Densities of states near the Fermi level across crystals that contain antimony

The table below lists the densities of states near the Fermi level of 7 crystals that contain antimony, calculated with PBE+D3 in CP2K 2026.2. Structural relaxation was done separately, with PBE, prior to the calculations reported here. The mean atomic mass needs no calculation of this kind, since it is fixed by the formula of each crystal.

```
crystal            mean atomic mass (u)  DOS within 0.2 eV of the Fermi level (states/eV per atom)
In3Sb2P (P3m1)                    103.2                                                      0.063
GaInSbAs (P3m1)                    95.3                                                      0.119
GaInSbP (R3m)                      84.3                                                      0.147
MgAgSb (P4/nmm)                    84.6                                                      0.313
AlGa2SbN2 (I-4m2)                  52.7                                                      0.323
BSbP2 (P3m1)                       48.6                                                      0.341
Si2Sb2O (I4/mmm)                   63.1                                                      0.363
```

Sorting the table by density of states near the Fermi level shows the mean atomic mass changing in the opposite direction in most cases, if not in all. Compare MgAgSb with GaInSbP. The former has the higher density of states near the Fermi level, 0.313 states/eV per atom against 0.147 states/eV per atom, but its mean atomic mass is higher, 84.6 u against 84.3 u. The 3 crystals that contain indium have a mean density of states near the Fermi level of 0.110 states/eV per atom, while the remaining ones average 0.335 states/eV per atom.